# Table: bulk modulus and volume per atom of crystals that contain tin

I've put the bulk modulus and volume per atom of 9 crystals that contain tin into the table below. The figures come from PBEsol calculations run in CP2K.

| crystal | bulk modulus (GPa) | volume per atom (Å³) |
|---|---|---|
| CuPd2Sn (P4/mmm) | 156.5 | 15.556 |
| CaSnO3 (cubic perovskite) | 138.7 | 13.488 |
| CdSnO3 (R-3) | 131.9 | 13.365 |
| AuSn2 (fluorite) | 72.2 | 25.741 |
| SnSbClO2 (Cmcm) | 56.7 | 18.426 |
| SnPb3 (Cu3Au type) | 46.5 | 30.828 |
| SnPbPCl (R3m) | 42.8 | 27.282 |
| Li2HgSn (F-43m) | 40.7 | 19.836 |
| PdSnBr6 (R-3) | 27.1 | 28.543 |

Broadly, the higher the bulk modulus, the smaller the volume per atom, though the rule is not strict. There are exceptions, such as CuPd2Sn compared with CdSnO3. The bulk modulus is higher for CuPd2Sn, at 156.5 GPa rather than 131.9 GPa, and yet the volume per atom is larger, at 15.556 Å³ rather than 13.365 Å³.

The volume per atom is largest for SnPb3, at 30.828 Å³, and smallest for CdSnO3, at 13.365 Å³. Averaged over the 3 crystals that contain oxygen, the volume per atom is 15.093 Å³. For the others it is 24.631 Å³.